## Results for sheets that contain lead: mean nearest-neighbour distance, electron affinity and ionisation energy

The table lists the mean nearest-neighbour distance, electron affinity and ionisation energy of 7 sheets that contain lead, calculated with r2SCAN in VASP.

| crystal | mean nearest-neighbour distance (Å) | electron affinity (eV) | ionisation energy (eV) |
|---|---|---|---|
| Hg3SiPb2Cl18 | 2.48 | 6.196 | 7.85 |
| In2PbTe4 | 3.02 | 5.341 | 5.45 |
| PbAsSe | 2.55 | 5.008 | 5.98 |
| PbIF | 2.83 | 4.136 | 6.87 |
| PbBrF | 2.75 | 3.963 | 7.45 |
| PbClF | 2.70 | 3.637 | 7.59 |
| PbTe | 3.01 | 3.152 | 4.70 |

Hg3SiPb2Cl18 marks the lower end of the mean nearest-neighbour distance values with 2.48 Å, and In2PbTe4 the upper end with 3.02 Å. Ranking the crystals by mean nearest-neighbour distance and by ionisation energy gives broadly opposite orders, with a larger mean nearest-neighbour distance usually meaning a lower ionisation energy. PbBrF departs from this tendency: its mean nearest-neighbour distance is larger than that of PbAsSe (2.75 Å against 2.55 Å), yet its ionisation energy is higher (7.45 eV against 5.98 eV).